Calculated shear modulus, minimum optical phonon frequency, elastic constant C13 and Fermi velocity of crystals of three elements

The following table summarizes the shear modulus, minimum optical phonon frequency, elastic constant C13 and Fermi velocity calculated for 16 crystals of three elements, where every calculation used PBE in the unnamed plane-wave code.

```
crystal  structure  shear modulus (GPa)  min. optical phonon at Γ (cm⁻¹)  C13 (GPa)  mean Fermi velocity (×10⁵ m/s)
TiTaN2        R-3m               162.24                           121.72     221.92                            7.90
HfWSi2       P-6m2                75.49                           106.82     156.65                            4.30
AlCo2W      P4/mmm               138.57                           150.55     155.29                            3.87
TaAlCo2     P4/mmm                93.05                           139.17     147.65                            3.57
TiAlCo2     P4/mmm                91.33                           182.94     131.90                            3.12
ScNbC2        R-3m               163.94                           193.09     120.34                            5.56
W2SiC       P4/mmm                76.40                          -145.62     120.26                            5.08
LiZnPt2     P4/mmm                54.38                            93.19     115.23                            8.04
V2SiC       P4/mmm                88.96                          -110.36      78.21                            3.57
AuPtSn2      P-3m1                25.39                            50.94      75.03                            7.28
LiZnCu2     P4/mmm                34.82                           144.75      73.80                           10.19
HfPdBi        I4mm                24.95                            48.78      67.89                            5.30
HfPtBi        I4mm                30.38                            36.26      59.08                            6.33
InCu2Sb      P-6m2                30.67                           100.98      47.57                            9.71
In2SbP        R-3m                20.62                            69.42      40.61                            7.70
CaSiGe         R3m                42.52                           143.61      23.35                            4.26
```

A higher shear modulus is mostly found in crystals whose elastic constant C13 is also higher. Not all pairs follow the trend. For HfWSi2, the elastic constant C13 is higher than for ScNbC2 (156.65 GPa against 120.34 GPa), while the shear modulus of HfWSi2 (75.49 GPa) is lower than that of ScNbC2 (163.94 GPa). Another case of this kind is AuPtSn2, whose elastic constant C13 of 75.03 GPa exceeds the 23.35 GPa of CaSiGe, yet whose shear modulus of 25.39 GPa is lower than the corresponding 42.52 GPa. Of all entries, TiTaN2 shows the highest elastic constant C13, 221.92 GPa, and CaSiGe the lowest, 23.35 GPa.

The table gives phonon frequencies, and any entry with a negative sign should be read as an imaginary frequency. Such a frequency shows that the structure, as given, is not stable.